# Computed volume per atom and net spin moment per atom for crystals of three elements

For 10 crystals of three elements, the volume per atom and net spin moment per atom were calculated with PBE in VASP and are given below.

| crystal | structure | volume per atom (Å³) | net moment per atom (μB) |
|---|---|---|---|
| Sc2Fe5C4 | Pbam | 9.6 | 0.01 |
| Fe2CoB | I-4 | 9.6 | 1.32 |
| Fe20W3C6 | Fm-3m | 10.0 | 1.00 |
| GaCo3Cu | P2_13 | 11.9 | 0.80 |
| Ta4Co7P6 | Im-3m | 12.3 | 0.22 |
| TaNb2Ni9 | P6_3mc | 12.4 | 0.00 |
| V4FeSi | P4/mcc | 13.2 | 0.00 |
| TaFeSi | Pnma | 13.4 | 0.00 |
| CeFeSi | P4/nmm | 18.2 | 0.11 |
| Sr2Fe2As3 | C2/m | 23.1 | 0.00 |

A larger net spin moment per atom mostly goes with a smaller volume per atom. The trend does not hold for CeFeSi compared with TaNb2Ni9. With a net spin moment per atom of 0.11 μB against 0.00 μB, CeFeSi still has the larger volume per atom, 18.2 Å³ against 12.4 Å³. Likewise, GaCo3Cu has a larger net spin moment per atom than Sc2Fe5C4 (0.80 μB vs. 0.01 μB) but the larger volume per atom of the two (11.9 Å³ vs. 9.6 Å³).